Each row of the table belongs to one of 14 crystals of space group Cm that contain aluminium and gives mean nearest-neighbour distance, formation energy, band gap and density, calculated with PBEsol in VASP.

```
crystal        mean nearest-neighbour distance (Å)  formation energy (eV/atom)  band gap (eV)  density (g/cm³)
AlB4Sb2N3                                     1.77                       −0.31           0.00            4.430
Mg2Al3InO8                                    1.91                       −2.71           2.96            4.223
Al3SbPN                                       2.12                       −0.49           0.00            3.733
Al3InS6                                       2.30                       −0.93           1.38            3.241
Al4BSb3As2                                    2.38                       −0.06           0.59            4.340
Al3InAsP3                                     2.39                       −0.44           1.39            3.401
Al5GaAs4P2                                    2.40                       −0.45           1.32            3.559
Al3SbAsP                                      2.44                       −0.34           0.77            3.565
AlGaIn4P6                                     2.46                       −0.28           0.96            4.355
Al2GaInSbAsP2                                 2.46                       −0.25           0.00            4.276
Al4GaInSb2As4                                 2.50                       −0.26           0.73            4.518
Al2CdSnSb4                                    2.70                       −0.03           0.00            5.059
TiTaNb2Al8                                    2.70                       −0.34           0.00            5.523
AlGaIn3Sb5                                    2.71                       −0.08           0.00            5.406
```

On the whole, the crystals with a larger band gap are those with a lower density, with some exceptions. Al4GaInSb2As4 runs against this: its band gap is larger than that of Al3SbPN (0.73 eV against 0.00 eV), yet its density, 4.518 g/cm³, is higher than the 3.733 g/cm³ of Al3SbPN. The 6 crystals that contain phosphorus have a mean density of 3.815 g/cm³, the others one of 4.593 g/cm³.